Calculated band gap, mean nearest-neighbour distance and in-plane Young's modulus of sheets that contain tungsten

Here we collect the band gap, mean nearest-neighbour distance and in-plane Young's modulus of 8 sheets that contain tungsten. The values come from calculations with r2SCAN, run in the unnamed plane-wave code.

| crystal | band gap (eV) | mean nearest-neighbour distance (Å) | in-plane Young's modulus (N/m) |
|---|---|---|---|
| Ti2WTe3Se3 | 0.0 | 2.61 | 64.7 |
| VWTe4 | 0.0 | 2.72 | 67.2 |
| W3Te5Se | 1.2 | 2.64 | 95.4 |
| W3Te2Se4 | 1.4 | 2.58 | 110.8 |
| W3TeSe5 | 1.6 | 2.55 | 117.0 |
| WSe2 | 1.6 | 2.53 | 124.1 |
| WSeS | 1.8 | 2.45 | 135.9 |
| WO2 | 1.5 | 2.04 | 251.3 |

- There is a trend between the in-plane Young's modulus and the band gap. Crystals with a higher in-plane Young's modulus mostly show a larger band gap.
- An exception is WO2. Its in-plane Young's modulus of 251.3 N/m is higher than the 117.0 N/m of W3TeSe5. Its band gap of 1.5 eV is smaller than the 1.6 eV of W3TeSe5.
- Crystals that contain tellurium number 5. On average their band gap is 0.8 eV, against 1.6 eV for the others.